### Crystals that contain chromium: maximum atomic spin moment and band gap on the k-point mesh

Using r2SCAN in VASP, maximum atomic spin moment and band gap on the k-point mesh were calculated for 11 crystals that contain chromium, and the table gives the results. The crystal structures were relaxed beforehand with another method, PBE+U. Gaps under 0.1 eV are given as zero.

```
crystal     structure  max. spin moment of an atom (μB)  gap on the k-point mesh (eV)
ZrCrPb2O6        Pmm2                              2.01                          0.24
Li6VCr2F18      P-3m1                              2.07                          0.00
Ca4Cr3O10      I4/mmm                              2.14                          0.00
CaCrSnO5         C2/c                              2.17                          0.00
Sr2LaCr2O7       I4mm                              2.52                          0.00
Sr3Nb2CrO9      P-3m1                              2.63                          0.00
Sr2VCrO6        Fm-3m                              2.64                          0.61
V2CrO3F6           Cc                              2.79                          1.11
KCrGe3O8          P-1                              2.87                          2.28
Zn2Cr3CoO8       C2/m                              2.87                          1.38
LuCr3B4O12        R32                              2.89                          2.60
```

For Zn2Cr3CoO8 and LuCr3B4O12, similar values of maximum atomic spin moment, 2.87 μB and 2.89 μB, come with distinct values of band gap on the k-point mesh, 1.38 eV and 2.60 eV. On the whole, the crystals with a larger maximum atomic spin moment are also those with a larger band gap on the k-point mesh, with some exceptions. CaCrSnO5 runs against this: its maximum atomic spin moment is larger than that of ZrCrPb2O6 (2.17 μB against 2.01 μB), yet its band gap on the k-point mesh, 0.00 eV, is smaller than the 0.24 eV of ZrCrPb2O6.